We start with 6 crystals that contain iron. Their degree of spin polarisation near the Fermi level and net spin moment per atom were calculated with PBEsol in GPAW, and the table shows the results. The structures themselves come from an earlier relaxation with PBE, not from the method used for the properties. The mean atomic mass, by contrast, is not a result of the calculations. It can be found from the formula.

```json
[
  {"crystal": "FeO", "structure": "P4_2/mmc", "degree of spin polarisation (%)": 64.9, "net moment per atom (μB)": 1.08, "mean atomic mass (u)": 35.92},
  {"crystal": "Fe3Pd2Pt", "structure": "P4/mmm", "degree of spin polarisation (%)": 53.3, "net moment per atom (μB)": 1.65, "mean atomic mass (u)": 95.91},
  {"crystal": "ScFe2RuO6", "structure": "R3", "degree of spin polarisation (%)": 81.0, "net moment per atom (μB)": 0.10, "mean atomic mass (u)": 35.37},
  {"crystal": "Fe3Si", "structure": "Pm-3n", "degree of spin polarisation (%)": 6.3, "net moment per atom (μB)": 1.58, "mean atomic mass (u)": 48.91},
  {"crystal": "Fe3Co2Pt", "structure": "P4/mmm", "degree of spin polarisation (%)": 54.1, "net moment per atom (μB)": 2.02, "mean atomic mass (u)": 80.08},
  {"crystal": "FeCo3", "structure": "P4/mmm", "degree of spin polarisation (%)": 65.4, "net moment per atom (μB)": 1.87, "mean atomic mass (u)": 58.16}
]
```

The net spin moment per atom is largest for Fe3Co2Pt (2.02 μB) and smallest for ScFe2RuO6 (0.10 μB). As a rule, though not without exceptions, the crystals whose mean atomic mass is higher also have a larger net spin moment per atom. Fe3Pd2Pt and Fe3Co2Pt are an example that does not fit. Although the mean atomic mass of Fe3Pd2Pt is higher (95.91 u, versus 80.08 u for Fe3Co2Pt), its net spin moment per atom is smaller (1.65 μB, versus 2.02 μB).